## Computed band gaps across crystals of space group Cm

This table brings together the band gaps of 8 crystals of space group Cm. The numbers come from calculations with PBE in SIESTA. Structural relaxation was done in a separate step with PBEsol, ahead of these calculations. The mean atomic mass in the table is not a calculated result but follows directly from each formula.

```
crystal,mean atomic mass (u),band gap (eV)
TiTa5Si3C3,89,0.00
ZrHf4W3C8,91,0.00
Ta2CN,97,0.00
AuHgPbP2,133,0.00
Ga5Sb2As3,82,0.15
Mg2Be4P3N,19,0.56
Zr2WMoO10,44,0.69
Sc3AlIn2N6,40,1.32
```

Of all the crystals, 3 contain carbon. Their mean band gap is 0.00 eV, against 0.54 eV for the remaining ones. As a rule, though not without exceptions, a crystal with a higher mean atomic mass in this table has a smaller band gap. An exception to this trend shows up with Zr2WMoO10 and Mg2Be4P3N. Although Zr2WMoO10 has the higher mean atomic mass of the two (44 u against 19 u), its band gap is larger, at 0.69 eV against 0.56 eV.